This table gives calculated lattice parameter b, lattice parameter c and volume per atom for 14 crystals of space group Ibam. All values come from PBE calculations that we run in CP2K.

| crystal | b (Å) | c (Å) | volume per atom (Å³) |
|---|---|---|---|
| MgSiO3 | 10.6500 | 5.599 | 14.36 |
| ZnSiO3 | 10.9625 | 5.554 | 14.43 |
| Sr2CdP2 | 12.3443 | 6.304 | 27.87 |
| Sr2HgP2 | 12.4160 | 6.387 | 28.11 |
| Sr2ZnP2 | 12.5403 | 6.253 | 25.58 |
| Rb2MnS2 | 13.3292 | 6.476 | 30.97 |
| Ba2SI2 | 13.5411 | 7.870 | 46.46 |
| Rb2MnSe2 | 13.9144 | 6.752 | 34.84 |
| K2ZnTe2 | 14.0728 | 7.069 | 36.46 |
| Ba2I2O | 14.0873 | 6.948 | 38.25 |
| K2MnTe2 | 14.2098 | 7.011 | 37.19 |
| Ba2ZnSb2 | 14.3585 | 7.106 | 37.29 |
| Ba2ZnBi2 | 14.6455 | 7.274 | 39.68 |
| Rb2MnTe2 | 14.8535 | 7.218 | 41.71 |

The largest volume per atom we find is that of Ba2SI2, 46.46 Å³, and the smallest volume per atom is that of MgSiO3, 14.36 Å³. As a rule, the table shows a larger lattice parameter c for crystals whose volume per atom is larger.

The trend breaks for Ba2I2O and K2ZnTe2. Although the volume per atom of Ba2I2O is larger (38.25 Å³, compared with 36.46 Å³ for K2ZnTe2), the lattice parameter c of Ba2I2O is smaller (6.948 Å, compared with 7.069 Å). We see a steady rise of the volume per atom along Rb2MnS2 30.97 Å³, Rb2MnSe2 34.84 Å³, Rb2MnTe2 41.71 Å³, where each step swaps one element for the next heavier member of its group. If we split the table, the 3 crystals that contain oxygen reach a mean volume per atom of 22.35 Å³, and the rest reach 35.11 Å³. Compared with measurements, PBE usually predicts slightly larger volumes and therefore slightly lower densities.